Calculated maximum zone-centre phonon frequency without LO shift, mean nearest-neighbour distance and formation energy for crystals of space group Amm2

The maximum zone-centre phonon frequency without LO shift, mean nearest-neighbour distance and formation energy in the following table were computed in UPET 0.3.1 with PET-OMat-S, for 7 crystals of space group Amm2.

| crystal | max. phonon at Γ, no LO shift (cm⁻¹) | mean nearest-neighbour distance (Å) | formation energy (eV/atom) |
|---|---|---|---|
| Ni3Ru7 | 256.5 | 2.58 | 0.07 |
| In4AsP3 | 303.3 | 2.59 | −0.23 |
| In4As3P | 279.6 | 2.63 | −0.23 |
| TaMoSi3Ge | 364.3 | 2.67 | −0.34 |
| PdIrSi | 415.0 | 2.39 | −0.51 |
| TaNbS5 | 389.7 | 2.39 | −0.60 |
| La2NiPdSi4 | 392.4 | 2.57 | −0.69 |

Looking down the columns, the crystals with the higher maximum zone-centre phonon frequency without LO shift usually have the lower formation energy. Compare PdIrSi and TaNbS5: the maximum zone-centre phonon frequency without LO shift is higher for PdIrSi (415.0 cm⁻¹, against 389.7 cm⁻¹), but the formation energy is higher (−0.51 eV/atom, against −0.60 eV/atom).